Computed volume per atom and longitudinal speed of sound for a set of crystals of two elements

The table lists the volume per atom and longitudinal speed of sound of 8 crystals of two elements. All values were calculated with optB86b-vdW in VASP.

```
crystal             volume per atom (Å³)  longitudinal speed of sound (km/s)
AlCo (CsCl type)                    11.4                                7.35
MnCo (CsCl type)                    11.3                                6.51
CrN (I4/mmm)                         8.7                                8.58
ScGa3 (Cu3Au type)                  17.0                                4.57
ScSi3 (Cu3Au type)                  15.6                                6.65
PbS (rock salt)                     26.4                                3.69
YN (rock salt)                      14.5                                7.57
SnBi (rock salt)                    31.5                                3.05
```

At 8.58 km/s, the longitudinal speed of sound of CrN is the highest in the set. At 3.05 km/s, that of SnBi is the lowest. The data show a tendency for the longitudinal speed of sound and the volume per atom to move in opposite directions. A crystal with a higher longitudinal speed of sound mostly has a smaller volume per atom. The trend does not hold for YN relative to MnCo. The longitudinal speed of sound is higher for YN (7.57 km/s) than for MnCo (6.51 km/s). The volume per atom of YN (14.5 Å³) is nonetheless larger than that of MnCo (11.3 Å³).